Density of states near the Fermi level and net spin moment per atom of crystals of three elements, calculated values

I computed the density of states near the Fermi level and net spin moment per atom for 7 crystals of three elements with PBEsol, using ABINIT, and collect the results in the following table. I did not relax the structures again, as this had been done beforehand with PBE. I did not calculate the mean atomic mass. It is fixed by the chemical formula alone.

| crystal | structure | mean atomic mass (u) | DOS within 0.2 eV of the Fermi level (states/eV per atom) | net moment per atom (μB) |
|---|---|---|---|---|
| TiFeSb | half-Heusler | 75.2 | 1.84 | 0.0 |
| TiFeP | half-Heusler | 44.9 | 1.61 | 0.0 |
| NbCo6Mo | P-6m2 | 67.8 | 0.99 | 0.1 |
| CrCoGe2 | P2_1 | 64.0 | 0.77 | 0.2 |
| MnRuSn4 | I422 | 105.1 | 0.53 | 0.5 |
| CoBC | P-6m2 | 27.3 | 1.04 | 0.5 |
| MnFeSn4 | I422 | 97.6 | 0.64 | 0.7 |

In most cases, the crystal with the larger net spin moment per atom has the lower density of states near the Fermi level. I note an exception in CoBC and CrCoGe2: CoBC has the larger net spin moment per atom (0.5 μB, against 0.2 μB for CrCoGe2), while its density of states near the Fermi level of 1.04 states/eV per atom is higher than the 0.77 states/eV per atom of CrCoGe2.